Here are 11 crystals of space group Pa-3, with their Poisson's ratio, density and longitudinal speed of sound as calculated with LDA using SIESTA.

```
crystal  Poisson's ratio  density (g/cm³)  longitudinal speed of sound (km/s)
ZrTe2              0.372            6.615                               3.940
TiS2               0.366            3.635                               6.791
PtTe2              0.365           10.393                               3.847
PdTe2              0.354            8.436                               4.080
HfSe2              0.351            8.254                               4.307
TiSe2              0.348            5.649                               5.099
WS2                0.347            8.413                               5.549
RuO2               0.285            8.031                               8.444
GeO2               0.247            6.680                               8.496
RuSe2              0.238            8.227                               6.005
RuS2               0.225            6.342                               7.819
```

ZrTe2 tops the list for Poisson's ratio with 0.372, while RuS2 comes last with 0.225. As a rule, the longitudinal speed of sound falls as the Poisson's ratio rises in this table.

Not every pair fits. With a Poisson's ratio of 0.366, TiS2 is ahead of HfSe2 at 0.351, but its longitudinal speed of sound of 6.791 km/s is higher than the 4.307 km/s of HfSe2. The 3 crystals that contain ruthenium have a mean Poisson's ratio of 0.249, the others one of 0.344.